Calculated transverse speed of sound, bulk modulus and density of crystals of space group P4/mmm that contain bromine

The following table contains the calculated transverse speed of sound, bulk modulus and density for 10 crystals of space group P4/mmm that contain bromine. All values were obtained with PET-OMat-S in UPET.

\begin{tabular}{lrrr}
\hline
crystal & transverse speed of sound (km/s) & bulk modulus (GPa) & density (g/cm³) \\
\hline
Cs2MgPbBr6 & 1.447 & 20 & 4.237 \\
CsSnBrCl2 & 1.587 & 21 & 3.560 \\
Cs2ZnPbBr6 & 1.343 & 19 & 4.476 \\
Li2IBr & 1.923 & 21 & 3.773 \\
Cs2HgPbBr6 & 1.303 & 19 & 4.780 \\
Sr2CaAsBr3 & 2.324 & 33 & 3.700 \\
K3BaSe2Br & 1.749 & 20 & 2.812 \\
CsSnI2Br & 1.360 & 17 & 4.142 \\
Na2BrCl & 2.203 & 21 & 2.639 \\
SrCa2AsBr3 & 2.436 & 32 & 3.556 \\
\hline
\end{tabular}

When the crystals were compared pairwise, the one with the higher density usually had the lower transverse speed of sound. An exception was Sr2CaAsBr3, whose density of 3.700 g/cm³ exceeded the 2.812 g/cm³ of K3BaSe2Br, while its transverse speed of sound of 2.324 km/s was higher than the 1.749 km/s of K3BaSe2Br. Another exception concerned Li2IBr and CsSnBrCl2. The density of Li2IBr, 3.773 g/cm³, was higher than the 3.560 g/cm³ of CsSnBrCl2, whereas its transverse speed of sound, 1.923 km/s, was higher than the 1.587 km/s found for CsSnBrCl2. Grouping the crystals showed that the 3 that contain lead had an average density of 4.498 g/cm³, while the remaining ones had an average of 3.455 g/cm³. With 3.560 g/cm³ and 3.556 g/cm³, CsSnBrCl2 and SrCa2AsBr3 hardly differed in density. Their transverse speed of sound, however, was 1.587 km/s and 2.436 km/s.